This table lists the Drude plasma energy and elastic constant C11 of 11 crystals that contain aluminium, as calculated with PBEsol in VASP.

```
crystal    structure  Drude plasma energy (eV)  C11 (GPa)
Al2Cu         P4/mmm                     8.004     200.56
Al3NiCu         P3m1                     5.713     237.19
Al3NiAgIr       P4mm                     5.381     274.82
AlCu2Mo3      P4/mmm                     5.093     347.06
Al3CoNiRh       P4mm                     4.625     275.65
AlCoAg          I4mm                     4.577     223.93
TiAl2Cu       P4/mmm                     4.510     212.69
TaAlCoPt        P4mm                     4.491     369.82
Al3CoNiRu       P3m1                     4.352     345.19
BaAl4         I4/mmm                     3.844      92.68
Ti3AlC         Pm-3m                     3.114     346.91
```

The highest elastic constant C11 in the table belongs to TaAlCoPt (369.82 GPa), the lowest to BaAl4 (92.68 GPa). For this set of crystals, elastic constant C11 and Drude plasma energy vary without any clear connection. With almost equal elastic constant C11 (347.06 GPa for AlCu2Mo3, 346.91 GPa for Ti3AlC), the two still differ clearly in Drude plasma energy: 5.093 eV and 3.114 eV.